### Density and volume per atom for crystals of space group I4/mmm that contain fluorine

We calculated density and volume per atom for 6 crystals of space group I4/mmm that contain fluorine. The method was rev-vdW-DF2. The program was VASP 6.6.1. The results are listed below.

| crystal | density (g/cm³) | volume per atom (Å³) |
|---|---|---|
| SnF4 | 4.839 | 13.4 |
| AuF | 11.285 | 15.9 |
| AgF | 6.769 | 15.6 |
| PbF4 | 6.318 | 14.9 |
| HgF | 9.711 | 18.8 |
| CuF | 5.748 | 11.9 |

The volume per atom ranges from 11.9 Å³ for CuF to 18.8 Å³ for HgF. The densities mostly follow the volumes per atom. A crystal with a larger volume per atom usually has a higher density. Compare SnF4 with CuF. The volume per atom of SnF4, 13.4 Å³, is larger than the 11.9 Å³ of CuF. The density of SnF4, 4.839 g/cm³, is lower than the 5.748 g/cm³ of CuF. This goes against the tendency. Each density follows from two numbers. These are the mean atomic mass in u and the volume per atom in Å³. The ratio of the two, times 1.6605, is the density in g/cm³. In CuF 11.9 Å³, AgF 15.6 Å³, AuF 15.9 Å³, one element goes down its group of the periodic table. The volume per atom increases steadily along the series.